Volume per atom and formation energy of crystals that contain lead

The values of volume per atom and formation energy in this table are calculated, not measured. They come from HSE06 runs in the unnamed code for 8 crystals that contain lead. Unlike the other columns, the mean atomic mass follows directly from the formula.

```
crystal,structure,volume per atom (Å³),mean atomic mass (u),formation energy (eV/atom)
TiZn2PbO6,R3,11.161,48,-1.7493
ZnCu2PbSe2S2,Fmm2,22.383,78,-0.4377
Hg3PbSe4,P-43m,31.980,141,-0.3060
MgCdPb2As4,I-4,29.528,106,-0.1402
MgCdPb2P4,I-4,26.586,84,-0.0683
MgCdPb2Sb4,I-4,36.344,130,-0.0500
GePbAs2,I-42d,26.445,107,0.0804
MgCdPb2N4,I-4,15.840,76,0.4502
```

Crystals with a larger volume per atom mostly have a higher mean atomic mass as well. The tendency has exceptions. Compare MgCdPb2As4 with GePbAs2. The volume per atom of MgCdPb2As4 is larger, at 29.528 Å³ versus 26.445 Å³. Its mean atomic mass, at 106 u versus 107 u, is lower all the same. The volume per atom is largest for MgCdPb2Sb4, with 36.344 Å³. It is smallest for TiZn2PbO6, with 11.161 Å³.